### Crystals that contain zinc: calculated density and volume per atom

We calculated the density and volume per atom of 15 crystals that contain zinc with Stillinger-Weber in LAMMPS. The results are collected in the table. Only the chemical formula is needed for the mean atomic mass, so it is not a result of the calculations.

```
crystal                mean atomic mass (u)  density (g/cm³)  volume per atom (Å³)
Zn6Cd2Te2SeS5 (Cmm2)                     69              4.9                23.648
Zn2CdSe2S (P3m1)                         72              5.1                23.472
Zn4Se3S (Cm)                             66              5.0                22.083
Zn5Te2Se3 (Imm2)                         82              5.4                25.026
ZnTe (zinc blende)                       96              5.6                28.387
Zn4Se3S (Cc)                             66              5.0                22.074
Zn2Cd2TeSe2S (P31m)                      84              5.4                25.782
ZnCd4Te5 (Cm)                           115              5.8                32.779
Zn3Cd2TeSe4 (Imm2)                       86              5.6                25.749
Zn2CdSe3 (Cc)                            80              5.5                24.306
Zn3Te2Se (C222_1)                        88              5.5                26.446
Zn2Hg4Te3Se2S (Pm)                      125              7.4                28.273
Zn3Hg3TeSe3S2 (P31m)                    102              6.7                25.233
ZnCd4Hg3Te8 (C2)                        134              6.7                33.126
Zn2CdSe3 (I2_12_12_1)                    80              5.7                23.246
```

As a tendency, the volume per atom is larger for the crystals with a higher mean atomic mass. The tendency fails for Zn3Hg3TeSe3S2 and Zn2Cd2TeSe2S. Although Zn3Hg3TeSe3S2 has the higher mean atomic mass, 102 u against 84 u, its volume per atom of 25.233 Å³ is smaller than the 25.782 Å³ of Zn2Cd2TeSe2S. A mean volume per atom of 24.611 Å³ is found for the 12 crystals that contain selenium, against 31.431 Å³ for the remaining ones. Among these crystals, the volume per atom is largest for ZnCd4Hg3Te8, at 33.126 Å³, and smallest for Zn4Se3S (Cc), at 22.074 Å³.